Table of surface energy and density of states near the Fermi level for films with (10-11) faces

This table contains 11 films with (10-11) faces. For each, the surface energy and density of states near the Fermi level were calculated with r2SCAN in VASP.

| crystal | crystal structure | film | surface energy (J/m²) | DOS within 0.2 eV of the Fermi level (states/eV per atom) |
|---|---|---|---|---|
| Ba2N(10-11) | R-3m | 6.7 Å | 0.276 | 0.5 |
| AgSnBi(10-11) | R-3m | 11.5 Å | 0.485 | 0.4 |
| Ag(10-11) | P6_3/mmc | 6.6 Å | 0.994 | 0.3 |
| Zr3O2(10-11) | R-3c | 9.2 Å | 1.762 | 0.5 |
| Ti3Sn(10-11) | P6_3/mmc | 3.4 Å | 1.939 | 1.5 |
| Ti(10-11) | hcp | 19.8 Å | 2.118 | 1.2 |
| NbB2(10-11) | P6/mmm | 4.2 Å | 2.126 | 0.3 |
| VB2(10-11) | P6/mmm | 11.7 Å | 2.129 | 0.3 |
| Pt3Ru2(10-11) | R-3m | 9.4 Å | 2.419 | 1.3 |
| Ta6V7(10-11) | R-3m | 12.8 Å | 2.861 | 1.0 |
| TiB2(10-11) | P6/mmm | 12.1 Å | 3.222 | 0.2 |

In this set, the surface energy does not follow the density of states near the Fermi level in any clear way. The 3 crystals that contain boron have a mean density of states near the Fermi level of 0.3 states/eV per atom, the others a mean of 0.8 states/eV per atom.